## The density and volume per atom of crystals that contain scandium

Using VASP with PBE, the density and volume per atom were calculated for 8 crystals that contain scandium, and the table below gives the values. No calculation is needed for the mean atomic mass, which is given by the formula.

```
crystal          density (g/cm³)  volume per atom (Å³)  mean atomic mass (u)
Sc4SiS2 (Cmmm)               3.2                  20.4                  38.9
Sc3Ge (P4/mmm)               4.2                  20.6                  51.9
Sc3SbP2 (P-3m1)              3.7                  23.7                  53.1
Sc3W (P-6m2)                 6.3                  21.1                  79.7
Sc3W (Pm-3n)                 6.3                  21.1                  79.7
ScSb3S (R3)                  4.8                  30.4                  88.5
ScIn3Rh (Pm-3m)              6.4                  25.7                  98.5
ScTeI4 (F-43m)               5.4                  35.1                 113.4
```

A tendency can be seen for the volume per atom to be larger in crystals whose mean atomic mass is higher. For Sc3W (P-6m2) and Sc3SbP2 the tendency does not hold. With 79.7 u, the mean atomic mass of Sc3W (P-6m2) is higher than the 53.1 u of Sc3SbP2, yet its volume per atom, 21.1 Å³, is smaller than 23.7 Å³. At one end of the range lies ScTeI4, with a volume per atom of 35.1 Å³. At the other lies Sc4SiS2, with 20.4 Å³.